The table lists the calculated net spin moments per atom of 11 crystals of space group Pc, obtained with r2SCAN in VASP. Prior to these calculations, the structures were relaxed with PBE+U. Mean atomic masses are obtained from the formulas alone and are not results of the calculations.

```json
[
  {"crystal": "Cs6TiVO7", "mean atomic mass (u)": 67.2, "net moment per atom (μB)": 0.067},
  {"crystal": "NiAg2PtO4", "mean atomic mass (u)": 66.7, "net moment per atom (μB)": 0.000},
  {"crystal": "V2Ag3AuO6", "mean atomic mass (u)": 59.9, "net moment per atom (μB)": 0.167},
  {"crystal": "MnAg2GeO4", "mean atomic mass (u)": 50.9, "net moment per atom (μB)": 0.624},
  {"crystal": "In3FeO6", "mean atomic mass (u)": 49.6, "net moment per atom (μB)": 0.000},
  {"crystal": "FeCu2O3", "mean atomic mass (u)": 38.5, "net moment per atom (μB)": 0.000},
  {"crystal": "CrRuO4", "mean atomic mass (u)": 36.2, "net moment per atom (μB)": 0.000},
  {"crystal": "LiFeAgF4", "mean atomic mass (u)": 35.2, "net moment per atom (μB)": 0.000},
  {"crystal": "RbK5Mn2O7", "mean atomic mass (u)": 33.5, "net moment per atom (μB)": 0.400},
  {"crystal": "SrMn2F10", "mean atomic mass (u)": 29.8, "net moment per atom (μB)": 0.462},
  {"crystal": "Na6TiCrO7", "mean atomic mass (u)": 23.3, "net moment per atom (μB)": 0.133}
]
```

The data show no clear connection between the net spin moment per atom and the mean atomic mass. Crystals that contain manganese (3 in the table) average 0.495 μB in net spin moment per atom, the others 0.046 μB.